This table gives effective hole mass, lattice parameter a and density for 6 crystals of space group P2_1/m. They were computed in the unnamed code at the r2SCAN+rVV10 level.

| crystal | hole mass (mₑ) | a (Å) | density (g/cm³) |
|---|---|---|---|
| WMoTeS3 | 1.0 | 5.616 | 6.91 |
| TiS3 | 0.7 | 4.994 | 3.22 |
| ZnSnO2 | 1.3 | 4.789 | 6.09 |
| PbSeO3 | 2.3 | 4.532 | 7.14 |
| Ge2SeS | 0.9 | 4.495 | 4.76 |
| WMoO6 | 1.7 | 3.832 | 6.35 |

The largest effective hole mass in the table belongs to PbSeO3, at 2.3 mₑ, and the smallest to TiS3, at 0.7 mₑ. The density and the effective hole mass tend to rise together: a higher density usually goes with a larger effective hole mass. WMoTeS3 and ZnSnO2 go against this tendency. The density of WMoTeS3 is higher (6.91 g/cm³ against 6.09 g/cm³), yet its effective hole mass is smaller: 1.0 mₑ against 1.3 mₑ. Of the crystals, 3 contain sulfur. Their mean effective hole mass is 0.9 mₑ, compared with 1.8 mₑ for the remainder.